Density and volume per atom of crystals of three elements

Calculations with LDA in VASP provided the density and volume per atom of the 16 crystals of three elements in the table. The column of mean atomic masses follows from the formulas and requires no calculation of the crystals.

| crystal | structure | density (g/cm³) | volume per atom (Å³) | mean atomic mass (u) |
|---|---|---|---|---|
| TiAgHg2 | P4/mmm | 12.79 | 18.07 | 139 |
| YOs2Si2 | I4/mmm | 10.79 | 16.17 | 105 |
| La2InNi2 | P4/mbm | 8.13 | 20.83 | 102 |
| CdPbS2 | P4/mmm | 7.20 | 22.14 | 96 |
| LaIrSi3 | I4mm | 7.88 | 17.50 | 83 |
| BaTlO3 | cubic perovskite | 8.51 | 15.21 | 78 |
| SrAuSi3 | I4mm | 6.59 | 18.60 | 74 |
| GaCuSe2 | P-4m2 | 5.78 | 20.90 | 73 |
| Sr2SeS | R-3m | 4.35 | 27.31 | 72 |
| BeSiSb2 | P-4m2 | 4.95 | 23.55 | 70 |
| KPbO3 | cubic perovskite | 6.58 | 14.85 | 59 |
| YAlNi | P-62m | 5.67 | 17.05 | 58 |
| CdSiP2 | I-42d | 4.11 | 20.47 | 51 |
| BaScO3 | cubic perovskite | 5.48 | 13.95 | 46 |
| CdSiN2 | P-4m2 | 6.09 | 11.48 | 42 |
| LaBeO3 | cubic perovskite | 6.86 | 9.49 | 39 |

Crystals with a higher density tend to have a higher mean atomic mass, although not without exception. Although the density of LaBeO3 (6.86 g/cm³) is higher than that of Sr2SeS (4.35 g/cm³), the mean atomic mass of LaBeO3 (39 u) is lower than that of Sr2SeS (72 u).

Since density is mean atomic mass over volume per atom, Sr2SeS is less dense than LaBeO3 despite its heavier atoms: they take up more room (27.31 Å³ against 9.49 Å³). The density ranges from 4.11 g/cm³ for CdSiP2 to 12.79 g/cm³ for TiAgHg2.